# Calculated elastic constant C13 and Poisson's ratio, crystals that contain calcium

Calculations with LDA in CP2K gave the elastic constant C13 and Poisson's ratio of 9 crystals that contain calcium, which are listed in the table. No calculation was needed for the mean atomic mass, which followed from the formula. These calculations did not show whether all of these crystals can be made, and some of them exist only on paper.

```
crystal     structure  mean atomic mass (u)  C13 (GPa)  Poisson's ratio
CaCdHg6S8       P-42m                   101       56.6             0.40
Rb2Ca2SbAs       P4mm                    75       16.2             0.29
CaHgSO         P6_3mc                    72       55.7             0.38
CaGe2            R-3m                    62       33.0             0.23
CaPbO3            R-3                    59       76.2             0.31
Ca2PBr          P-6m2                    48        9.6             0.36
Ca4As2O        I4/mmm                    47       30.5             0.21
Ca4P2O         I4/mmm                    34       32.9             0.22
CaH2O2          P-3m1                    15       20.9             0.28
```

The highest Poisson's ratio in the table belonged to CaCdHg6S8 (0.40), the lowest to Ca4As2O (0.21). In most pairs of crystals, the one with the higher Poisson's ratio also had the higher mean atomic mass. Not every pair followed it. Ca2PBr had a higher Poisson's ratio than Rb2Ca2SbAs (0.36 against 0.29), but a mean atomic mass of 48 u, which was lower than the 75 u of Rb2Ca2SbAs.